Listed are 9 crystals of three elements together with their density of states near the Fermi level, density, maximum atomic spin moment and volume per atom. The values were calculated in Quantum ESPRESSO 7.5 with PBEsol.

| crystal | structure | DOS within 0.2 eV of the Fermi level (states/eV per atom) | density (g/cm³) | max. spin moment of an atom (μB) | volume per atom (Å³) |
|---|---|---|---|---|---|
| RbMnTe2 | I-4m2 | 0.40 | 4.939 | 3.756 | 33.3 |
| Mn2Co3Pd | P3m1 | 1.19 | 9.723 | 1.827 | 11.2 |
| CdCoTe2 | R3m | 0.80 | 6.325 | 1.563 | 28.0 |
| CoNiRu | Cm | 1.26 | 10.544 | 1.548 | 11.5 |
| Co2NiSi | Heusler | 1.27 | 8.229 | 0.901 | 10.3 |
| MnCrB8 | C2/m | 0.19 | 4.440 | 0.504 | 7.2 |
| InCo4Ge3 | R3 | 0.77 | 9.262 | 0.273 | 12.7 |
| CaRuO3 | I4/mcm | 0.73 | 5.570 | 0.176 | 11.3 |
| CoPtW6 | P4/mmm | 0.93 | 18.962 | 0.105 | 14.9 |

The largest maximum atomic spin moment in the table belongs to RbMnTe2 (3.756 μB), the smallest to CoPtW6 (0.105 μB). Comparing the density with the maximum atomic spin moment across the table reveals no evident trend. A mean maximum atomic spin moment of 2.029 μB is found for the 3 entries that contain manganese, compared with 0.761 μB for the rest of the table.